Here we have calculated the outward shift of the neighbours and maximum shift of a host atom for 19 nitrogen vacancies, using PBE as the method and VASP as the program, and collected the results in a table.

| crystal | crystal structure | defect | mean outward shift of neighbours (Å) | max. shift of a host atom (Å) |
|---|---|---|---|---|
| Ti4NbN5 | C2/m | N vacancy (next to 1 Nb and 5 Ti), cell of 29 atoms | 0.078 | 0.09 |
| HfNbCN | P4/mmm | N vacancy, cell of 31 atoms | 0.035 | 0.05 |
| Si2GeN4 | P2_1/m | N vacancy (site 2 of 4), cell of 27 atoms | −0.072 | 0.23 |
| ZrTiN2 | R-3m | N vacancy (next to 6 Ti), cell of 31 atoms | 0.098 | 0.10 |
| SiGe5N8 | Pm | N vacancy (site 1 of 8), cell of 27 atoms | −0.074 | 0.33 |
| MgSnN2 | P-6m2 | N vacancy (next to 2 Mg and 3 Sn), cell of 31 atoms | 0.004 | 0.08 |
| Sc3Al4GaN8 | R-3m | N vacancy (next to 3 Al, 1 Ga and 2 Sc), cell of 31 atoms | 0.039 | 0.19 |
| Al6As3PN2 | P31m | N vacancy, cell of 35 atoms | 0.023 | 0.59 |
| ZrHf2CN2 | I4/mmm | N vacancy, cell of 29 atoms | 0.065 | 0.09 |
| AlIn7N8 | P-42m | N vacancy (next to 1 Al), cell of 31 atoms | 0.369 | 0.37 |
| Fe3N | P6_322 | N vacancy, cell of 23 atoms | −0.045 | 0.05 |
| GaAlN2 | P3m1 | N vacancy (next to 3 Al and 1 Ga), cell of 31 atoms | −0.032 | 0.15 |
| Sc2GaInN4 | Cmmm | N vacancy (next to 1 Ga, 1 In and 4 Sc), cell of 31 atoms | 0.058 | 0.25 |
| Ge3N4 | P6_3/m | N vacancy (site 2 of 2), cell of 27 atoms | −0.094 | 0.10 |
| Al3In2N5 | R-3m | N vacancy (site 3 of 3), cell of 39 atoms | 0.050 | 0.05 |
| TaMo2N3 | Pmm2 | N vacancy (site 3 of 4), cell of 23 atoms | −0.017 | 0.09 |
| Sc4AlN5 | C2/m | N vacancy (next to 6 Sc), cell of 29 atoms | 0.074 | 0.08 |
| GaB5PN5 | P3m1 | N vacancy (site 1 of 5), cell of 47 atoms | −0.378 | 1.62 |
| Sc3TiN4 | Pm-3m | N vacancy (next to 6 Sc), cell of 31 atoms | 0.064 | 0.06 |

It can also help to split the table into groups. The 4 crystals that contain gallium have a mean maximum shift of a host atom of 0.55 Å, while the rest have a mean of 0.16 Å. If we compare the outward shift of the neighbours with the maximum shift of a host atom, no clear pattern appears in these data.